**Calculated outward shift of the neighbours and maximum shift of a host atom of molybdenum vacancies**

The following table gives 14 molybdenum vacancies together with their outward shift of the neighbours and maximum shift of a host atom, as obtained from PET-MAD-S 1.6 calculations run in UPET.

```
crystal    crystal structure                                      defect  mean outward shift of neighbours (Å)  max. shift of a host atom (Å)
V2RuMo               Heusler                Mo vacancy, cell of 31 atoms                                -0.059                          0.059
MoSi2                 P6_222                Mo vacancy, cell of 26 atoms                                -0.031                          0.073
WMoS4                      –         Mo vacancy, sheet, cell of 35 atoms                                 0.029                          0.081
WMoSi4                    P2  Mo vacancy (site 2 of 2), cell of 35 atoms                                -0.049                          0.084
Hf2NbMoN4              P-6m2                Mo vacancy, cell of 31 atoms                                 0.084                          0.086
GaMo2C              P6_3/mmc                Mo vacancy, cell of 31 atoms                                -0.084                          0.095
MoN                 P6_3/mmc  Mo vacancy (site 1 of 2), cell of 31 atoms                                 0.078                          0.150
WMo3N4                 P-6m2  Mo vacancy (site 1 of 2), cell of 31 atoms                                 0.021                          0.155
NbMoN2                  P3m1  Mo vacancy (site 1 of 2), cell of 31 atoms                                 0.075                          0.159
W3Mo5N8                   Pm  Mo vacancy (site 4 of 5), cell of 31 atoms                                 0.054                          0.221
TiMo2SiC4               P3m1  Mo vacancy (site 3 of 4), cell of 47 atoms                                 0.208                          0.244
HfMoN2                 P-6m2                Mo vacancy, cell of 31 atoms                                 0.123                          0.250
TaMoC2                 P-6m2                Mo vacancy, cell of 35 atoms                                 0.204                          0.282
RuMoN2              P6_3/mmc                Mo vacancy, cell of 31 atoms                                 0.077                          0.443
```

Crystals with a larger maximum shift of a host atom tend to have a larger outward shift of the neighbours as well, although the trend is not strict. One exception is worth pointing out: the Mo vacancy in W3Mo5N8 has a larger maximum shift of a host atom than the Mo vacancy in Hf2NbMoN4 (0.221 Å against 0.086 Å), but its outward shift of the neighbours is smaller, 0.054 Å compared with 0.084 Å. The Mo vacancy in GaMo2C and the Mo vacancy in MoSi2 likewise do not follow this pattern. With 0.095 Å, the Mo vacancy in GaMo2C has a larger maximum shift of a host atom than the Mo vacancy in MoSi2, which has 0.073 Å, but the outward shift of the neighbours of the Mo vacancy in GaMo2C (-0.084 Å) is smaller than that of the Mo vacancy in MoSi2 (-0.031 Å). At one end of the range is the Mo vacancy in RuMoN2, whose maximum shift of a host atom is largest in the table at 0.443 Å, and at the other end is the Mo vacancy in V2RuMo, whose maximum shift of a host atom is smallest, at 0.059 Å.